### Computed mean nearest-neighbour distance and formation energy for crystals of space group Pc that contain selenium

The table below lists the mean nearest-neighbour distance and formation energy of 9 crystals of space group Pc that contain selenium. I calculated all values with PBEsol in VASP.

| crystal | mean nearest-neighbour distance (Å) | formation energy (eV/atom) |
|---|---|---|
| HgSe2C2 | 1.72 | 0.6061 |
| CdSe2C2 | 1.85 | 0.8607 |
| Pd2SeS3 | 2.22 | -0.3121 |
| Ga2Cu2SeS3 | 2.29 | -0.5715 |
| Cu3AsSe4 | 2.37 | -0.0933 |
| ZnCd3Se4 | 2.54 | -0.5758 |
| Cd3HgSe4 | 2.64 | -0.4642 |
| ZrHfSe4 | 2.65 | -1.2489 |
| HfSnSe4 | 2.67 | -0.7187 |

The formation energy is highest for CdSe2C2, with 0.8607 eV/atom, and lowest for ZrHfSe4, with -1.2489 eV/atom. In most cases, the crystal with the larger mean nearest-neighbour distance has the lower formation energy. Not every pair follows this. For CdSe2C2 the mean nearest-neighbour distance is 1.85 Å and for HgSe2C2 it is 1.72 Å, so CdSe2C2 has the larger mean nearest-neighbour distance, yet the formation energy of CdSe2C2, 0.8607 eV/atom, is higher than that of HgSe2C2, 0.6061 eV/atom.